Calculated mean nearest-neighbour distance, elastic constant C12 and elastic constant C11 for crystals that contain antimony

Below are the mean nearest-neighbour distance, elastic constant C12 and elastic constant C11 of 8 crystals that contain antimony, all calculated with PET-OMAD-S in UPET.

| crystal | structure | mean nearest-neighbour distance (Å) | C12 (GPa) | C11 (GPa) |
|---|---|---|---|---|
| V6SbN2 | P312 | 2.062 | 209.00 | 209.4 |
| GaMo6Sb | Pm-3 | 2.531 | 121.86 | 449.2 |
| Ga4SbN3 | P-43m | 2.102 | 88.87 | 173.4 |
| Al4SbAs2P | R3m | 2.452 | 43.26 | 112.9 |
| In2BSb2P | P3m1 | 2.422 | 36.62 | 85.3 |
| Al2In2SbAs3 | R3m | 2.562 | 34.48 | 96.4 |
| Ca6Sb3Br2Cl | P31m | 2.924 | 19.67 | 49.2 |
| Ca2Sb | I4/mmm | 3.171 | 15.80 | 64.6 |

- Looking at elastic constant C11, GaMo6Sb comes out highest at 449.2 GPa and Ca6Sb3Br2Cl lowest at 49.2 GPa.
- Where the elastic constant C12 is higher, the elastic constant C11 tends to be higher too.
- V6SbN2 doesn't follow this. Its elastic constant C12 is higher than that of GaMo6Sb (209.00 GPa against 121.86 GPa), yet its elastic constant C11, 209.4 GPa, is lower than the 449.2 GPa of GaMo6Sb.